Results for films with (010) faces: ionisation energy, band gap and surface energy

The following table holds calculated values of the ionisation energy, band gap and surface energy for 8 films with (010) faces. The calculations were done with r2SCAN in VASP.

| crystal | crystal structure | film | ionisation energy (eV) | band gap (eV) | surface energy (J/m²) |
|---|---|---|---|---|---|
| ZnHg2Te3(010) | Imm2 | 20.6 Å | 5.16 | 0.7 | 0.159 |
| InBiS2(010) | P2_1/m | 11.1 Å | 5.28 | 0.7 | 0.286 |
| AgSbSe(010) | Pnma | 6.4 Å | 5.11 | 1.0 | 0.260 |
| YScO3(010) | P2_1/m | 5.6 Å | 4.69 | 3.5 | 1.411 |
| BaSnS2(010) | P2_1/c | 6.0 Å | 4.11 | 2.5 | 0.239 |
| ScAlIn2N4(010) | Cm | 6.8 Å | 5.06 | 1.7 | 1.593 |
| ZrO2(010) | P2_1/c | 10.4 Å | 3.73 | 2.5 | 2.596 |
| Al4GaSb5(010) | Imm2 | 10.9 Å | 4.98 | 0.8 | 0.655 |

Where the ionisation energy is higher, the band gap is mostly smaller. An exception is seen with YScO3(010) and ZrO2(010): YScO3(010) has the higher ionisation energy (4.69 eV against 3.73 eV), yet its band gap (3.5 eV) is larger than that of ZrO2(010) (2.5 eV). The ionisation energy ranges from 3.73 eV for ZrO2(010) to 5.28 eV for InBiS2(010).